Calculated distance to the site's neighbours and substitution energy for gallium-doped crystals

Here we look at 10 gallium-doped crystals. For each one the table gives distance to the site's neighbours and substitution energy, calculated with PET-OMAD-S using UPET.

| crystal | crystal structure | defect | mean distance to neighbours (Å) | substitution energy (eV) |
|---|---|---|---|---|
| CdSiTeC | P3m1 | Ga-doped, cell of 36 atoms | 1.90 | −0.1 |
| ScN | rock salt | Ga-doped, cell of 32 atoms | 2.22 | 4.3 |
| Ge4SnC | P3m1 | Ga-doped, cell of 24 atoms | 2.40 | −0.7 |
| SiGe | Pm | Ga-doped, cell of 32 atoms | 2.41 | 0.1 |
| SiGe2 | P3m1 | Ga-doped, cell of 36 atoms | 2.42 | 0.0 |
| Si7Sn | P-43m | Ga-doped, cell of 32 atoms | 2.43 | 0.1 |
| ZrHfCu2Si4 | P4mm | Ga-doped, cell of 32 atoms | 2.48 | 0.5 |
| Ti3Co3SiGe2 | P-6 | Ga-doped, cell of 27 atoms | 2.48 | 0.5 |
| NiIr2RuSi8 | Cmmm | Ga-doped, cell of 24 atoms | 2.57 | 2.6 |
| Zr3Tl | Pm-3n | Ga-doped, cell of 32 atoms | 3.06 | −0.7 |

Put the distance to the site's neighbours column next to the substitution energy column and no pattern appears. In this set there is no clear link between them.